Calculated bulk modulus and mean nearest-neighbour distance of crystals that contain copper

Calculations with EAM in LAMMPS provide the bulk modulus and mean nearest-neighbour distance of the 12 crystals that contain copper shown in the table below.

| crystal | structure | bulk modulus (GPa) | mean nearest-neighbour distance (Å) |
|---|---|---|---|
| Al5Cu | R-3c | 91 | 2.806 |
| ZrCu | CsCl type | 110 | 2.763 |
| AlCuAu2 | I-4m2 | 131 | 2.805 |
| Fe2NiCu | P4/mmm | 132 | 2.520 |
| FeCu3 | P4/mmm | 133 | 2.550 |
| CoCu7 | Pmmm | 134 | 2.533 |
| CoCu8 | I4/mmm | 134 | 2.540 |
| Fe3Cu5 | Pmm2 | 136 | 2.522 |
| Co2NiCu2 | R3m | 146 | 2.506 |
| Fe2CoCu3Pt2 | Pmm2 | 157 | 2.528 |
| Co5NiCu2 | P2/m | 159 | 2.500 |
| Co5Cu | Cm | 177 | 2.495 |

- Crystals with a larger mean nearest-neighbour distance tend, on the whole, to have a lower bulk modulus.
- CoCu7 departs from this tendency. Its mean nearest-neighbour distance is larger than that of Fe2NiCu (2.533 Å against 2.520 Å), yet its bulk modulus is higher (134 GPa against 132 GPa).
- Al5Cu and AlCuAu2 have nearly the same mean nearest-neighbour distance, 2.806 Å and 2.805 Å, yet clearly different values of bulk modulus, 91 GPa and 131 GPa.
- Of the crystals in the table, 6 contain cobalt. Their mean bulk modulus is 151 GPa, while that of the remaining crystals is 122 GPa.
- Of the crystals listed, Co5Cu has the highest bulk modulus, at 177 GPa, and Al5Cu the lowest bulk modulus, at 91 GPa.